Band gap, maximum zone-centre phonon frequency without LO shift and minimum optical phonon frequency, computed for crystals that contain phosphorus

The table lists band gap, maximum zone-centre phonon frequency without LO shift and minimum optical phonon frequency for 15 crystals that contain phosphorus. All values were calculated at the rev-vdW-DF2 level with CP2K.

<table>
<tr><th>crystal</th><th>structure</th><th>band gap (eV)</th><th>max. phonon at Γ, no LO shift (cm⁻¹)</th><th>min. optical phonon at Γ (cm⁻¹)</th></tr>
<tr><td>B3As2P</td><td>Imm2</td><td>1.203</td><td>761.57</td><td>181.56</td></tr>
<tr><td>TaNbP2</td><td>Imm2</td><td>0.000</td><td>396.68</td><td>156.93</td></tr>
<tr><td>SrP2C</td><td>R-3m</td><td>0.928</td><td>1256.94</td><td>114.68</td></tr>
<tr><td>BaLiP</td><td>P-6m2</td><td>0.621</td><td>375.14</td><td>113.26</td></tr>
<tr><td>Al3AsP2</td><td>I-4m2</td><td>1.538</td><td>432.31</td><td>105.67</td></tr>
<tr><td>LaIrP</td><td>I4_1md</td><td>0.000</td><td>324.68</td><td>84.16</td></tr>
<tr><td>AlPS4</td><td>P-42c</td><td>2.295</td><td>570.43</td><td>67.92</td></tr>
<tr><td>GeSnP2</td><td>I-42d</td><td>0.000</td><td>335.95</td><td>58.51</td></tr>
<tr><td>CdGeP2</td><td>I-42d</td><td>0.532</td><td>358.78</td><td>53.68</td></tr>
<tr><td>In2BP3</td><td>I-4m2</td><td>0.266</td><td>594.20</td><td>49.58</td></tr>
<tr><td>BaPd2P2</td><td>I4/mmm</td><td>0.000</td><td>246.46</td><td>41.58</td></tr>
<tr><td>In3SbAsP</td><td>Imm2</td><td>0.000</td><td>274.44</td><td>28.52</td></tr>
<tr><td>Ba2TlPCl2</td><td>P-6m2</td><td>0.495</td><td>244.79</td><td>23.88</td></tr>
<tr><td>ZnSnAsP</td><td>Pmm2</td><td>0.000</td><td>301.42</td><td>−49.86</td></tr>
<tr><td>Ga2InAsP2</td><td>P3m1</td><td>0.000</td><td>336.42</td><td>−107.92</td></tr>
</table>

- Maximum zone-centre phonon frequency without LO shift ranges from 244.79 cm⁻¹ for Ba2TlPCl2 to 1256.94 cm⁻¹ for SrP2C.
- Minimum optical phonon frequency and maximum zone-centre phonon frequency without LO shift tend to rise together across the table.
- The tendency does not hold for BaLiP compared with In2BP3. Although BaLiP has the higher minimum optical phonon frequency (113.26 cm⁻¹, against 49.58 cm⁻¹ for In2BP3), its maximum zone-centre phonon frequency without LO shift of 375.14 cm⁻¹ is lower than the 594.20 cm⁻¹ of In2BP3.
- Another case: BaPd2P2 has a higher minimum optical phonon frequency than Ga2InAsP2 (41.58 cm⁻¹ vs. −107.92 cm⁻¹), while the maximum zone-centre phonon frequency without LO shift of BaPd2P2 (246.46 cm⁻¹) is lower than that of Ga2InAsP2 (336.42 cm⁻¹).

In the phonon tables, imaginary frequencies are listed as negative numbers. Any such entry indicates that the structure is not stable in this form. Some of these crystals exist only on paper. Calculations of this kind cannot show which of them can be made.